**Results for films with (010) faces (mean nearest-neighbour distance, surface energy and density of states near the Fermi level)**

Here are 8 films with (010) faces. For each I give the mean nearest-neighbour distance, surface energy and density of states near the Fermi level as I calculated them at the PBEsol level with VASP 6.6.1.

| crystal | crystal structure | film | mean nearest-neighbour distance (Å) | surface energy (J/m²) | DOS within 0.2 eV of the Fermi level (states/eV per atom) |
|---|---|---|---|---|---|
| W2Si3Ge(010) | Amm2 | 6.9 Å | 2.53 | 2.3 | 0.679 |
| TiAl2(010) | Cmmm | 6.0 Å | 2.72 | 1.8 | 0.433 |
| NiAs2(010) | Pnnm | 8.6 Å | 2.30 | 1.1 | 0.468 |
| ZrTiC2(010) | Pmmn | 4.8 Å | 1.86 | 3.1 | 0.707 |
| CuAg2Sn(010) | P2_1/m | 6.8 Å | 2.73 | 0.9 | 0.353 |
| PdSi(010) | Pnma | 5.1 Å | 2.38 | 1.5 | 0.382 |
| PtRu5(010) | Pmmn | 6.4 Å | 2.59 | 3.3 | 1.173 |
| Ti2AlCo2Ir(010) | Amm2 | 7.5 Å | 2.42 | 2.3 | 0.823 |

I see a general trend: a higher density of states near the Fermi level usually comes with a higher surface energy. An exception I noticed is NiAs2(010): its density of states near the Fermi level of 0.468 states/eV per atom is above the 0.433 states/eV per atom of TiAl2(010), but its surface energy, 1.1 J/m², is lower than the 1.8 J/m² I get for TiAl2(010). I get the highest density of states near the Fermi level for PtRu5(010) (1.173 states/eV per atom) and the lowest density of states near the Fermi level for CuAg2Sn(010) (0.353 states/eV per atom).